Data set of crystals that contain oxygen with density, maximum zone-centre phonon frequency without LO shift and minimum optical phonon frequency

Listed below are the density, maximum zone-centre phonon frequency without LO shift and minimum optical phonon frequency of 9 crystals that contain oxygen, as calculated with PET-OMat-S in UPET 0.3.1.

<table>
<tr><th>crystal</th><th>structure</th><th>density (g/cm³)</th><th>max. phonon at Γ, no LO shift (cm⁻¹)</th><th>min. optical phonon at Γ (cm⁻¹)</th></tr>
<tr><td>Co3Au3O8</td><td>R32</td><td>8.477</td><td>619.77</td><td>−116.67</td></tr>
<tr><td>HfTi2RuO8</td><td>P422</td><td>6.914</td><td>694.05</td><td>120.16</td></tr>
<tr><td>BaSnO3</td><td>cubic perovskite</td><td>6.868</td><td>566.74</td><td>118.21</td></tr>
<tr><td>KEuHfCrO6</td><td>F-43m</td><td>6.799</td><td>787.17</td><td>−146.22</td></tr>
<tr><td>Sr2TaVO6</td><td>P4/mmm</td><td>6.402</td><td>791.52</td><td>−95.11</td></tr>
<tr><td>Ba2ZrTiO6</td><td>Fm-3m</td><td>6.003</td><td>744.05</td><td>64.43</td></tr>
<tr><td>NaTaH3O</td><td>P-1</td><td>5.268</td><td>1735.81</td><td>−331.79</td></tr>
<tr><td>WSi2O6</td><td>C222</td><td>3.825</td><td>1042.85</td><td>49.12</td></tr>
<tr><td>CO2</td><td>P3_221</td><td>3.281</td><td>1153.25</td><td>194.99</td></tr>
</table>

As a tendency, density drops as maximum zone-centre phonon frequency without LO shift grows. Entries with a higher maximum zone-centre phonon frequency without LO shift generally show a lower density. Not every pair follows this. Co3Au3O8 has a higher maximum zone-centre phonon frequency without LO shift than BaSnO3, 619.77 cm⁻¹ against 566.74 cm⁻¹, yet its density is higher: 8.477 g/cm³ against 6.868 g/cm³. The highest density in the table belongs to Co3Au3O8, at 8.477 g/cm³, and the lowest to CO2, at 3.281 g/cm³. A negative value in the phonon frequency column marks an imaginary frequency, and a structure with one is not stable in this form. Whether every crystal listed here can actually be made is not something these calculations show, and some are known only on paper.